Computed Fermi velocity and density of states near the Fermi level for crystals of space group R-3m

The entries in the table are the Fermi velocity and density of states near the Fermi level of 11 crystals of space group R-3m, computed with revPBE in GPAW. The atomic positions and cell shapes had already been relaxed with PBEsol before the present calculations. Unlike the other columns, the mean atomic mass needs no calculation. It is fixed by the formula alone.

\begin{tabular}{lrrr}
\hline
crystal & mean Fermi velocity (×10⁵ m/s) & DOS within 0.2 eV of the Fermi level (states/eV per atom) & mean atomic mass (u) \\
\hline
ScVAs2 & 2.0 & 0.9 & 61.4 \\
TiCu & 3.5 & 1.1 & 55.7 \\
FeW3 & 4.6 & 0.8 & 151.8 \\
NbCu & 5.4 & 0.9 & 78.2 \\
TaCu & 5.4 & 0.8 & 122.2 \\
ScNbO2 & 5.7 & 0.4 & 42.5 \\
ReW3 & 6.5 & 0.7 & 184.4 \\
InPd & 8.4 & 0.4 & 110.6 \\
GaAlSb2 & 8.9 & 0.5 & 85.1 \\
Ga2TeSe & 9.4 & 0.4 & 86.5 \\
InAu & 12.7 & 0.4 & 155.9 \\
\hline
\end{tabular}

The Fermi velocity ranges from 2.0 ×10⁵ m/s for ScVAs2 to 12.7 ×10⁵ m/s for InAu. As a rule, though not always, a crystal with a higher density of states near the Fermi level has a lower Fermi velocity. GaAlSb2 and ScNbO2 show that the rule can fail. The density of states near the Fermi level is higher for GaAlSb2 (0.5 states/eV per atom) than for ScNbO2 (0.4 states/eV per atom), whereas the Fermi velocity is higher for GaAlSb2 (8.9 ×10⁵ m/s) than for ScNbO2 (5.7 ×10⁵ m/s).